For 16 crystals of space group Imm2, the table gives the Poisson's ratio, minimum optical phonon frequency and mean nearest-neighbour distance as calculated with MACE-MPA-0 in MACE 0.3.16.

| crystal | Poisson's ratio | min. optical phonon at Γ (cm⁻¹) | mean nearest-neighbour distance (Å) |
|---|---|---|---|
| In3As2P | 0.3229 | 59.19 | 2.611 |
| HfTi2NbO8 | 0.3069 | 60.78 | 1.962 |
| MnCrTe2 | 0.2985 | 57.90 | 2.833 |
| MgCd4Te5 | 0.3387 | 27.42 | 2.856 |
| TaNbCS | 0.2941 | 93.73 | 2.325 |
| AgAu3Bi4O8 | 0.3521 | 21.72 | 2.108 |
| Zn6CuO7 | 0.3756 | 47.08 | 1.994 |
| AlGaInAs3 | 0.3122 | 62.62 | 2.522 |
| Ti2NbCN2 | 0.2482 | 149.42 | 2.119 |
| MgZn6O7 | 0.3508 | 56.96 | 2.000 |
| NbWMoSi6 | 0.2205 | 130.26 | 2.622 |
| Al2GaSb2As | 0.2862 | 68.71 | 2.554 |
| GaIn2BiSb2 | 0.3201 | 36.36 | 2.796 |
| Mg2Zn3O5 | 0.3408 | 82.77 | 1.994 |
| W3MoC4 | 0.2871 | 143.49 | 2.188 |
| Al3B2Sb4As | 0.3421 | 45.97 | 2.428 |

For Poisson's ratio, the values run between 0.2205 for NbWMoSi6 and 0.3756 for Zn6CuO7. Crystals with a higher Poisson's ratio mostly have a lower minimum optical phonon frequency. The tendency does not hold for Mg2Zn3O5 and MnCrTe2. With 0.3408 against 0.2985, Mg2Zn3O5 has the higher Poisson's ratio, yet its minimum optical phonon frequency (82.77 cm⁻¹) is higher than that of MnCrTe2 (57.90 cm⁻¹). Compare Al2GaSb2As and W3MoC4: almost equal in Poisson's ratio (0.2862, 0.2871), they part clearly in minimum optical phonon frequency (68.71 cm⁻¹, 143.49 cm⁻¹). On average, the Poisson's ratio comes to 0.2674 for the 4 crystals that contain niobium and to 0.3273 for the rest.